The formation energy, effective electron mass and density of crystals of four elements as calculated

Using the unnamed code with r2SCAN+D3(BJ)-ATM, the formation energy, effective electron mass and density were calculated for 14 crystals of four elements, and the table below presents them side by side.

```
crystal,formation energy (eV/atom),electron mass (mₑ),density (g/cm³)
Al3CuP2Se2 (P-4m2),-0.73,0.41,3.630
Al2SiGeO7 (Cm),-2.80,0.46,3.883
As2SeSBr2 (P2_1/m),-0.40,0.37,4.619
Mg2Zn2CdTe5 (Imm2),-0.73,0.15,4.909
ScAlIn2N4 (Fmmm),-0.79,0.18,6.614
Ga3InTeSe3 (P3m1),-0.58,0.14,5.214
AlGaI6O18 (P3),-0.86,0.80,5.141
In2Au2SeS3 (C2),-0.47,0.51,6.698
YAlGaN3 (Cc),-1.36,0.62,4.957
ZnAlNO (Pca2_1),-1.71,0.31,4.644
ScAlIn2N4 (C2),-0.79,0.23,6.604
LiTaTeO6 (Imma),-2.01,0.65,5.139
Zn2SiSnO6 (R3),-2.03,0.28,6.369
YSc2AlN4 (Cm),-1.85,0.30,4.729
```

In2Au2SeS3 stands out with a density of 6.698 g/cm³, the highest in the table, while the density of Al3CuP2Se2, at 3.630 g/cm³, is the lowest. In this table, the effective electron mass and the density show no clear relation to each other. A mean density of 6.283 g/cm³ is found for the 4 crystals that contain indium, against 4.802 g/cm³ for all the rest.